Below are 6 cobalt-doped crystals with their distance to the site's neighbours and change in volume per atom. All values are calculated: MEAM, run in LAMMPS 22 Jul 2025.

```
crystal  crystal structure                      defect  mean distance to neighbours (Å)  change in volume (%)
MnNi             CsCl type  Co-doped, cell of 32 atoms                           2.4673                  -0.2
FeNi3           Cu3Au type  Co-doped, cell of 32 atoms                           2.4920                  -0.2
FeNi                P4/mmm  Co-doped, cell of 32 atoms                           2.5114                  -0.2
MnFeNi6              Fm-3m  Co-doped, cell of 32 atoms                           2.5161                   0.0
AlNi                  R-3m  Co-doped, cell of 32 atoms                           2.6522                   0.3
Pd                     fcc  Co-doped, cell of 27 atoms                           2.7071                  -1.2
```

There is no obvious link between the distance to the site's neighbours and the change in volume per atom in these data. Co-doped Pd has the largest distance to the site's neighbours in the table, 2.7071 Å. Co-doped MnNi has the smallest, 2.4673 Å. I split the table: 3 crystals contain iron, with a mean distance to the site's neighbours of 2.5065 Å. The rest have a mean of 2.6089 Å.